Calculations with PBE in VASP supplied the mean nearest-neighbour distance and density of states near the Fermi level shown below for 11 crystals that contain tungsten.

| crystal | structure | mean nearest-neighbour distance (Å) | DOS within 0.2 eV of the Fermi level (states/eV per atom) |
|---|---|---|---|
| Ta5WN3 | Cm | 2.13 | 0.46 |
| NbW2Si5Ge | Cm | 2.64 | 0.27 |
| Sr2ZnWS6 | Fm-3m | 2.59 | 0.26 |
| WP | NiAs type | 2.47 | 0.38 |
| TiVW2Si4 | Pmm2 | 2.56 | 0.56 |
| TaWN2 | Pmc2_1 | 2.21 | 0.41 |
| WB | Cmcm | 2.10 | 0.41 |
| VWSi | I4mm | 2.64 | 0.83 |
| W3Mo | Immm | 2.75 | 0.50 |
| HfGa6W | C2/m | 2.70 | 0.36 |
| Ti2WMoC4 | C2/m | 2.17 | 0.34 |

Across the table, the mean nearest-neighbour distance does not follow the density of states near the Fermi level in any evident way. In this table the largest mean nearest-neighbour distance belongs to W3Mo (2.75 Å) and the smallest to WB (2.10 Å).